Films with (100) faces that contain tin and their calculated density of states near the Fermi level and work function

In this exercise we examine 6 films with (100) faces that contain tin. The table reports their density of states near the Fermi level and work function, each calculated with LDA as implemented in SIESTA. The crystal structures used here had previously been relaxed with PBE.

| crystal | crystal structure | film | DOS within 0.2 eV of the Fermi level (states/eV per atom) | work function (eV) |
|---|---|---|---|---|
| GaSn(100) | I-4m2 | 8.3 Å | 0.696 | 4.090 |
| WMoSi2GeSn(100) | – | 8 Å, Sn at the surface | 0.584 | 4.482 |
| InAg3Sn2(100) | – | 7 Å, Sn at the surface | 0.572 | 4.385 |
| AuSn2(100) | Pbca | 3.5 Å | 0.470 | 4.537 |
| Cu3Sn(100) | Pmmn | 4.3 Å | 0.449 | 4.691 |
| Pt6Si3GeSn2(100) | – | 8 Å, Sn at the surface | 0.360 | 4.482 |

- The density of states near the Fermi level is highest for GaSn(100), which reaches 0.696 states/eV per atom, and lowest for Pt6Si3GeSn2(100), which has 0.360 states/eV per atom.
- On the whole, crystals with a larger work function have a lower density of states near the Fermi level.
- The tendency does not hold in every case. Compare AuSn2(100) and Pt6Si3GeSn2(100): the former has the larger work function (4.537 eV against 4.482 eV), but its density of states near the Fermi level is higher (0.470 states/eV per atom against 0.360 states/eV per atom).